Data set of crystals of space group I-42m that contain oxygen: lattice parameter c, formation energy and density

For 13 crystals of space group I-42m that contain oxygen we calculated the lattice parameter c, formation energy and density with LDA, using the unnamed code, and collected the results in the table below. Unlike the other columns, the mean atomic mass does not come from the calculations but from the formula of each crystal.

```
crystal    c (Å)  formation energy (eV/atom)  mean atomic mass (u)  density (g/cm³)
SrZrAl2O6   7.43                     −3.4348                    33            5.576
SrAl2SnO6   7.37                     −2.8461                    36            5.923
LuScAl2O6   7.20                     −3.5478                    37            6.641
CaEuTi2O6   7.74                     −3.5584                    38            5.815
SrHfAl2O6   7.42                     −3.4220                    42            7.075
SrEuTi2O6   7.77                     −3.5687                    43            6.337
LaLuAl2O6   7.46                     −3.6487                    46            7.678
Rb3TaO8     7.65                     −1.7133                    47            5.112
BaEuTi2O6   7.81                     −3.5286                    48            6.809
CsRb2TaO8   7.86                     −1.7166                    51            5.255
Cs2RbTaO8   7.70                     −1.7194                    55            5.488
EuTi2PbO6   7.81                     −3.0977                    55            7.977
SrCaPb2O6   8.47                     −1.9761                    64            7.645
```

SrCaPb2O6 has the largest lattice parameter c in the table, at 8.47 Å. The smallest lattice parameter c belongs to LuScAl2O6, at 7.20 Å. As a rule, the mean atomic mass is higher where the lattice parameter c is larger. This is a tendency, not a strict law. CaEuTi2O6 and LaLuAl2O6 are an example where the tendency fails: the lattice parameter c of CaEuTi2O6 is larger (7.74 Å against 7.46 Å), and still its mean atomic mass, 38 u, is lower than the 46 u found for LaLuAl2O6. Moving one element down a group of the periodic table while keeping the rest fixed gives CaEuTi2O6 7.74 Å, SrEuTi2O6 7.77 Å, BaEuTi2O6 7.81 Å. The lattice parameter c grows at every step. With lattice parameters c of 7.74 Å and 7.70 Å, CaEuTi2O6 and Cs2RbTaO8 are nearly alike in this respect. Their mean atomic masses, however, are 38 u and 55 u.